### Results on mean nearest-neighbour distances for crystals of space group Cm

So far, 14 crystals of space group Cm have been calculated with PBEsol in the unnamed plane-wave code, and their mean nearest-neighbour distances are listed in the table. Only the mean atomic mass does not come from the calculations, since it follows directly from the formula. Whether each of these crystals can actually be made is not shown by such calculations. Some of them exist only on paper.

```json
[
  {"crystal": "NbMoSi3C5", "mean nearest-neighbour distance (Å)": 1.9165, "mean atomic mass (u)": 33},
  {"crystal": "Si2GeC", "mean nearest-neighbour distance (Å)": 2.0616, "mean atomic mass (u)": 35},
  {"crystal": "Ge5C7", "mean nearest-neighbour distance (Å)": 1.7475, "mean atomic mass (u)": 37},
  {"crystal": "ZrTi2NbSi8", "mean nearest-neighbour distance (Å)": 2.5104, "mean atomic mass (u)": 42},
  {"crystal": "AlGa3AsN3", "mean nearest-neighbour distance (Å)": 2.0074, "mean atomic mass (u)": 44},
  {"crystal": "HfTiNb2O8", "mean nearest-neighbour distance (Å)": 1.9740, "mean atomic mass (u)": 45},
  {"crystal": "LaScTaNbO8", "mean nearest-neighbour distance (Å)": 1.9681, "mean atomic mass (u)": 49},
  {"crystal": "TiVW2O8", "mean nearest-neighbour distance (Å)": 1.8743, "mean atomic mass (u)": 50},
  {"crystal": "Ga6SbAs2P3", "mean nearest-neighbour distance (Å)": 2.3920, "mean atomic mass (u)": 65},
  {"crystal": "Ga4SbAs3", "mean nearest-neighbour distance (Å)": 2.4735, "mean atomic mass (u)": 78},
  {"crystal": "AlGaIn2As4", "mean nearest-neighbour distance (Å)": 2.4961, "mean atomic mass (u)": 78},
  {"crystal": "In5Sb2AsP2", "mean nearest-neighbour distance (Å)": 2.6149, "mean atomic mass (u)": 95},
  {"crystal": "AlIn5Sb4As2", "mean nearest-neighbour distance (Å)": 2.6615, "mean atomic mass (u)": 103},
  {"crystal": "ZrHf", "mean nearest-neighbour distance (Å)": 3.1030, "mean atomic mass (u)": 135}
]
```

With some exceptions, the crystals whose mean nearest-neighbour distance is larger also show a higher mean atomic mass. The trend does not hold for Si2GeC and TiVW2O8. Although Si2GeC has the larger mean nearest-neighbour distance (2.0616 Å against 1.8743 Å), its mean atomic mass is lower: 35 u against 50 u. Among these crystals, ZrHf has the largest mean nearest-neighbour distance (3.1030 Å) and Ge5C7 the smallest (1.7475 Å).